This table holds change in volume per atom and distance to the site's neighbours of 16 point defects in crystals that contain molybdenum. None of it is measured. I calculated everything with PET-OMAD-S in UPET 0.3.1.

| crystal | crystal structure | defect | change in volume (%) | mean distance to neighbours (Å) |
|---|---|---|---|---|
| TaWMo2P4 | Pmm2 | 12.5% B | −2.613 | 2.405 |
| ZrHfMo4 | F-43m | V-doped, cell of 24 atoms | −1.548 | 3.104 |
| MoSi7C8 | R3m | 12.5% N | −0.789 | 1.904 |
| TlMo6Se8 | R-3 | S-doped, cell of 30 atoms | −0.572 | 2.371 |
| Nb2MoSi6 | C222 | 25% Ta | −0.050 | 2.671 |
| Ta3Mo3N4 | P4mm | 12.5% O | 0.100 | 2.200 |
| HfFe2MoSb2 | R3m | Zr-doped, cell of 24 atoms | 0.159 | 2.826 |
| WMo3N4 | P-6m2 | O-doped, cell of 32 atoms | 0.426 | 2.237 |
| MoSi | P2_13 | 6.25% Ga | 0.431 | 2.796 |
| NbWMo | P3m1 | Zr-doped, cell of 27 atoms | 0.591 | 2.796 |
| Ta2WMo2 | I4mm | 10% Pb | 1.200 | 2.857 |
| MoAs2 | C2/m | 16.7% Ta | 1.242 | 2.803 |
| TaMoCN | P-6m2 | 25% B | 1.276 | 2.292 |
| NbMo2CN2 | P-6m2 | P-doped, cell of 24 atoms | 3.501 | 2.306 |
| MoSiC2 | P-4m2 | 25% B | 4.062 | 2.057 |
| NbMo3CN3 | P3m1 | Se-doped, cell of 32 atoms | 4.297 | 2.391 |

The change in volume per atom does not track the distance to the site's neighbours here, as far as I can see. Of all entries, Se-doped NbMo3CN3 has the largest change in volume per atom (4.297 %) and TaWMo2P4 with 12.5% B the smallest (−2.613 %). TaWMo2P4 with 12.5% B and Se-doped NbMo3CN3 have nearly the same distance to the site's neighbours, 2.405 Å and 2.391 Å, but clearly different changes in volume per atom: −2.613 % and 4.297 %. Crystals that contain carbon (5 of them) show a mean change in volume per atom of 2.469 %. The others show −0.058 %.